## Band gap, volume per atom and density across crystals that contain fluorine

Here we give the band gap, volume per atom and density for 14 crystals that contain fluorine. These are calculated values, obtained with r2SCAN in VASP 6.6.1. Keep in mind that the mean atomic mass is taken from the formula and is not an output of the calculations.

| crystal | band gap (eV) | volume per atom (Å³) | density (g/cm³) | mean atomic mass (u) |
|---|---|---|---|---|
| ZnF2 (rutile) | 4.2 | 11.55 | 4.96 | 34.5 |
| PbF2 (fluorite) | 4.9 | 17.28 | 7.85 | 81.7 |
| H3F2 (P1) | 9.4 | 11.52 | 1.18 | 8.2 |
| Ca3MgF8 (Cmmm) | 7.4 | 12.54 | 3.27 | 24.7 |
| CaF3 (I4/mmm) | 0.0 | 11.24 | 3.58 | 24.3 |
| KF (NiAs type) | 6.9 | 18.79 | 2.57 | 29.0 |
| CaHF2 (R-3m) | 0.0 | 13.93 | 2.36 | 19.8 |
| Sc3F (Cu3Au type) | 0.0 | 21.97 | 2.91 | 38.5 |
| SeF4 (P2_12_12_1) | 4.8 | 15.38 | 3.35 | 31.0 |
| BaF2 (fluorite) | 7.3 | 20.09 | 4.83 | 58.4 |
| NaPbF3 (cubic perovskite) | 2.4 | 21.67 | 4.40 | 57.4 |
| H3OF (Pnma) | 7.6 | 7.50 | 1.68 | 7.6 |
| PbF2 (Pnma) | 4.8 | 15.88 | 8.55 | 81.7 |
| Ca2F (P6/mmm) | 0.0 | 34.14 | 1.61 | 33.1 |

The volume per atom ranges from 7.50 Å³ for H3OF to 34.14 Å³ for Ca2F. Sorting the table by mean atomic mass shows the volume per atom mostly increasing along with it. PbF2 (Pnma) goes against the trend when set beside Ca2F. Its mean atomic mass is higher, 81.7 u against 33.1 u, while its volume per atom is smaller, 15.88 Å³ against 34.14 Å³. The same kind of exception appears for PbF2 (fluorite) and Sc3F. With 81.7 u, PbF2 (fluorite) has a higher mean atomic mass than Sc3F, which has 38.5 u. Even so, the volume per atom of PbF2 (fluorite) (17.28 Å³) is smaller than that of Sc3F (21.97 Å³). Averaged over the 3 crystals that contain hydrogen, the volume per atom is 10.98 Å³. For the remaining crystals the mean is 18.23 Å³.